For 6 crystals that contain potassium I have put together the minimum direct gaps below. None of these numbers are measured. They come from HSE06@PBE calculations run in GPAW 26.7.0. The crystal structures themselves had been relaxed beforehand with a different method, r2SCAN. The mean atomic mass is not a result of the calculations. It follows directly from the formula.

\begin{tabular}{lrrr}
\hline
crystal & structure & mean atomic mass (u) & minimum direct gap (eV) \\
\hline
K2GeSnI6 & Pm & 103.1 & 2.6 \\
K2GeSnBr6 & Pm & 74.9 & 3.5 \\
KLaZrHfO6 & I-4 & 54.4 & 5.8 \\
K2GeSnCl6 & Pm & 48.2 & 4.0 \\
Rb2KAsF6 & Fm-3m & 39.9 & 6.0 \\
KSrCO3F & P-6m2 & 29.4 & 6.0 \\
\hline
\end{tabular}

Look at K2GeSnCl6 4.0 eV, K2GeSnBr6 3.5 eV, K2GeSnI6 2.6 eV, where just one element goes down the periodic table within its group. The minimum direct gap decreases throughout. As a rough guide, the crystals whose minimum direct gap is larger are mostly the ones whose mean atomic mass is lower. Compare KLaZrHfO6 with K2GeSnCl6: the minimum direct gap is 5.8 eV for KLaZrHfO6 and 4.0 eV for K2GeSnCl6, so KLaZrHfO6 has the larger minimum direct gap. Even so, its mean atomic mass of 54.4 u is higher than the 48.2 u of K2GeSnCl6. If you separate out the 3 crystals that contain germanium, their mean minimum direct gap is 3.4 eV, compared with 5.9 eV for the rest.